SevenNet was used to calculate distance to the site's neighbours, change in volume per atom and substitution energy at the SevenNet-l3i5 level for 8 point defects in crystals that contain germanium, and the table reports the values obtained.

<table>
<tr><th>crystal</th><th>crystal structure</th><th>defect</th><th>mean distance to neighbours (Å)</th><th>change in volume (%)</th><th>substitution energy (eV)</th></tr>
<tr><td>Ge2Sn</td><td>P3m1</td><td>In-doped, cell of 24 atoms</td><td>2.65</td><td>0.039</td><td>0.172</td></tr>
<tr><td>Ag2HgGeTe3S</td><td>Cm</td><td>P-doped, cell of 32 atoms</td><td>2.42</td><td>-0.302</td><td>0.789</td></tr>
<tr><td>GeC</td><td>P3m1</td><td>B-doped, cell of 40 atoms</td><td>2.06</td><td>0.662</td><td>0.206</td></tr>
<tr><td>Ge5SnN8</td><td>R-3m</td><td>O-doped, cell of 28 atoms</td><td>2.13</td><td>2.265</td><td>-1.893</td></tr>
<tr><td>SiGe2Pb</td><td>P-4m2</td><td>Ga-doped, cell of 32 atoms</td><td>2.52</td><td>0.549</td><td>-0.091</td></tr>
<tr><td>Ge3N4</td><td>P31c</td><td>O-doped, cell of 28 atoms</td><td>1.97</td><td>1.657</td><td>-1.190</td></tr>
<tr><td>Ge2SnN4</td><td>Imma</td><td>O-doped, cell of 28 atoms</td><td>2.16</td><td>2.078</td><td>-1.987</td></tr>
<tr><td>Si4GeSn3</td><td>Cm</td><td>Sb-doped, cell of 32 atoms</td><td>2.68</td><td>1.546</td><td>0.566</td></tr>
</table>

Of all entries, P-doped Ag2HgGeTe3S has the highest substitution energy, 0.789 eV, and O-doped Ge2SnN4 the lowest, -1.987 eV. A higher substitution energy is mostly accompanied by a smaller change in volume per atom. The tendency does not hold for Sb-doped Si4GeSn3 compared with In-doped Ge2Sn. Although the substitution energy of Sb-doped Si4GeSn3 is higher (0.566 eV against 0.172 eV), its change in volume per atom, 1.546 %, is larger than the 0.039 % of In-doped Ge2Sn. Averaged over the 3 crystals that contain nitrogen, the substitution energy is -1.690 eV. Averaged over the rest, it is 0.328 eV.

All defects are treated as neutral, with energies given for exchange of atoms with the pure elements.